Here we have 8 crystals of space group P4/nmm. Their maximum zone-centre phonon frequency without LO shift and elastic constant C44 were computed with SevenNet-l3i5, using SevenNet.

```
crystal   max. phonon at Γ, no LO shift (cm⁻¹)  C44 (GPa)
MgAlSi                                  230.59          2
MnAlSn                                  309.88         27
CaZn2Ga2                                228.64         13
MgCdO2                                  545.45         55
ThBiSe                                  141.40         12
ZrWN                                    408.73         56
MnAlPb                                  285.91         23
CaGaO                                   446.65         23
```

There is a clear tendency in the table for a higher maximum zone-centre phonon frequency without LO shift to come with a higher elastic constant C44. The tendency does not hold for CaGaO and MnAlSn. The maximum zone-centre phonon frequency without LO shift is 446.65 cm⁻¹ for CaGaO and 309.88 cm⁻¹ for MnAlSn, while the elastic constant C44 is 23 GPa and 27 GPa respectively, so the elastic constant C44 of CaGaO is lower. For the maximum zone-centre phonon frequency without LO shift, the extremes are MgCdO2 (545.45 cm⁻¹) and ThBiSe (141.40 cm⁻¹).